Transverse speed of sound, Poisson's ratio and lattice parameter a across crystals of space group P2/m that contain nitrogen

The table below lists the transverse speed of sound, Poisson's ratio and lattice parameter a of 9 crystals of space group P2/m that contain nitrogen, all calculated with PBE in VASP.

| crystal | transverse speed of sound (km/s) | Poisson's ratio | a (Å) |
|---|---|---|---|
| LaSc2AlN4 | 4.19 | 0.2666 | 5.79 |
| YSc2InN4 | 4.51 | 0.2292 | 5.69 |
| Y2ScAlN4 | 4.56 | 0.2480 | 5.68 |
| YSc2AlN4 | 5.21 | 0.2248 | 5.56 |
| ScAlIn2N4 | 4.07 | 0.2600 | 5.53 |
| YScAlInN4 | 4.15 | 0.2693 | 5.48 |
| Sc2AlInN4 | 4.70 | 0.2506 | 5.40 |
| Sc2AlGaN4 | 4.95 | 0.2612 | 5.28 |
| HfWMo2N4 | 4.07 | 0.2467 | 4.99 |

Within this table, knowing the transverse speed of sound doesn't help much in guessing the lattice parameter a. The lattice parameter a runs from 4.99 Å for HfWMo2N4 up to 5.79 Å for LaSc2AlN4.

Keep in mind that some of these crystals exist only on paper. Calculations of this kind don't show which ones can be made.